Results for crystals that contain gallium: volume per atom and net spin moment per atom

Calculations with PBEsol in the unnamed plane-wave code yield the volume per atom and net spin moment per atom of 9 crystals that contain gallium, which the table collects. Unlike the other columns, the mean atomic mass is taken from the formula, not from the calculations.

```
crystal               volume per atom (Å³)  mean atomic mass (u)  net moment per atom (μB)
Gd2GaAu2As (P-6m2)                   21.12                   142                      2.37
MnGaPt (P6_3/mmc)                    14.21                   107                      1.13
AlGaFe3 (R-3m)                       12.92                    53                      1.06
MnGaPt2 (Heusler)                    14.42                   129                      1.01
AlGaCo2Cu2Ru2 (P4mm)                 12.09                    68                      0.42
Sr2GaOsO6 (Fm-3m)                    11.89                    53                      0.28
GaNi3 (Cu3Au type)                   10.99                    61                      0.19
TiGa2InSb4 (Pmm2)                    30.56                    99                      0.12
Hf3Ti2Ga3 (P6_3/mcm)                 17.67                   105                      0.08
```

The largest volume per atom in the table belongs to TiGa2InSb4, the smallest volume per atom to GaNi3. In most cases, where the volume per atom is larger, the mean atomic mass is higher too. TiGa2InSb4 and MnGaPt2 go against this tendency: TiGa2InSb4 has the larger volume per atom of the two (30.56 Å³ against 14.42 Å³), yet its mean atomic mass, 99 u, is lower than that of MnGaPt2, 129 u.